The density of states near the Fermi level and degree of spin polarisation near the Fermi level of crystals that contain nickel

We calculated the density of states near the Fermi level and degree of spin polarisation near the Fermi level for 10 crystals that contain nickel with LDA in GPAW, and the results are listed below. The crystal structures themselves come from an earlier relaxation with PBEsol, a separate method. The mean atomic mass in the table is not a result of the calculations. It follows directly from the chemical formula.

| crystal | structure | DOS within 0.2 eV of the Fermi level (states/eV per atom) | mean atomic mass (u) | degree of spin polarisation (%) |
|---|---|---|---|---|
| NiPt | R-3m | 1.593 | 127 | 58 |
| CoNiPt | P3m1 | 1.186 | 104 | 69 |
| NiAgRh6 | P-6m2 | 1.800 | 98 | 19 |
| Mn2GaNi4Pb | R-3m | 0.634 | 78 | 20 |
| FeNi6Pt | P4/mmm | 1.294 | 75 | 57 |
| FeNi6Sb | P4/mmm | 0.757 | 66 | 46 |
| FeNi3 | Cu3Au type | 0.772 | 58 | 58 |
| FeNi | CsCl type | 1.647 | 57 | 80 |
| Fe3Ni | I4/mmm | 1.347 | 57 | 16 |
| FeNiB | Ima2 | 0.828 | 42 | 34 |

Of all the crystals in the table, FeNi has the highest degree of spin polarisation near the Fermi level, 80 %, and Fe3Ni has the lowest, 16 %. In this table, the degree of spin polarisation near the Fermi level and the mean atomic mass are not related in any clear way. If you take only the 3 crystals that contain platinum, their degree of spin polarisation near the Fermi level averages 61 %, compared with 39 % for the rest.